### Computed ionisation energy and electron affinity of films with (100) faces that contain oxygen

SIESTA calculations with PBEsol give the ionisation energy and electron affinity of the 10 films with (100) faces that contain oxygen listed here. The calculations use structures previously relaxed with r2SCAN.

\begin{tabular}{lrrrr}
\hline
crystal & crystal structure & film & ionisation energy (eV) & electron affinity (eV) \\
\hline
CO2(100) & P4\_12\_12 & 8.1 Å & 8.324 & 3.6 \\
GeO2(100) & rutile & 11.1 Å & 8.152 & 6.2 \\
CaSO4(100) & Cmcm & 10.5 Å & 7.267 & 1.4 \\
ZrO2(100) & Pca2\_1 & 7.9 Å & 7.179 & 3.7 \\
Sc2O3(100) & C2/m & 5.6 Å & 6.310 & 2.5 \\
ZrSeO(100) & P4/nmm & 3.6 Å & 5.716 & 4.5 \\
YOF(100) & P4/nmm & 3.8 Å & 5.516 & 0.7 \\
NbCrO4(100) & I-4m2 & 3.9 Å & 5.126 & 4.5 \\
Mg5ZnO6(100) & C2/m & 12.7 Å & 4.943 & 1.5 \\
Mg4ZnO5(100) & C2/m & 4.3 Å & 4.095 & 3.6 \\
\hline
\end{tabular}

GeO2(100) has the largest electron affinity (6.2 eV), YOF(100) the smallest (0.7 eV). No clear trend links the ionisation energy to the electron affinity for these crystals. Despite similar ionisation energies, 7.267 eV and 7.179 eV, the electron affinity of CaSO4(100) (1.4 eV) differs clearly from that of ZrO2(100) (3.7 eV).